## Summary of product of resistivity and mean free path and c-axis Drude plasma energy for crystals of space group I4/mmm

For 17 crystals of space group I4/mmm, the product of resistivity and mean free path and c-axis Drude plasma energy were calculated with PBE, using VASP, and are summarised in the table. Mean atomic masses were determined from the formulae and are not outputs of the calculations.

| crystal | mean atomic mass (u) | resistivity × mean free path (×10⁻¹⁶ Ω m²) | c-axis Drude plasma energy (eV) |
|---|---|---|---|
| Li2PdH2 | 24.46 | 37.66 | 1.0 |
| YC2 | 37.64 | 8.29 | 2.5 |
| ScCu2 | 57.35 | 13.71 | 4.2 |
| Co2Cu | 60.47 | 6.04 | 5.9 |
| CaPd2Si2 | 61.82 | 11.13 | 5.4 |
| LuGa2Ni2C | 73.97 | 14.12 | 4.4 |
| Co2Pd | 74.76 | 7.31 | 5.3 |
| TlCu2S2 | 79.12 | 21.52 | 1.8 |
| LaCo2Ge2 | 80.41 | 14.01 | 4.8 |
| CsNi2Se2 | 81.65 | 15.66 | 1.4 |
| LaPt2B2C | 93.78 | 12.94 | 5.1 |
| TaNi2 | 99.45 | 13.34 | 3.8 |
| RhRu4 | 101.44 | 4.72 | 7.2 |
| Fe2PdPt | 103.30 | 8.51 | 5.7 |
| CuAuSn | 126.41 | 10.88 | 5.9 |
| NiCuIr2 | 126.67 | 5.94 | 4.6 |
| Pt2Si | 139.41 | 11.28 | 8.9 |

Of the crystals listed, Pt2Si has the highest c-axis Drude plasma energy, at 8.9 eV, and Li2PdH2 the lowest, at 1.0 eV. On the whole, the product of resistivity and mean free path is smaller where the c-axis Drude plasma energy is higher, although the tendency is not strict. The tendency does not hold for Pt2Si compared with NiCuIr2. With c-axis Drude plasma energy values of 8.9 eV and 4.6 eV, their products of resistivity and mean free path are 11.28 ×10⁻¹⁶ Ω m² and 5.94 ×10⁻¹⁶ Ω m², so the product of resistivity and mean free path of Pt2Si is larger. For LaCo2Ge2, a higher c-axis Drude plasma energy is obtained than for YC2 (4.8 eV against 2.5 eV). Even so, the product of resistivity and mean free path of LaCo2Ge2 (14.01 ×10⁻¹⁶ Ω m²) is larger than that of YC2 (8.29 ×10⁻¹⁶ Ω m²), so this pair runs counter to the tendency as well. If the table is divided, the 3 crystals that contain platinum give a mean c-axis Drude plasma energy of 6.6 eV, and the others give 4.2 eV.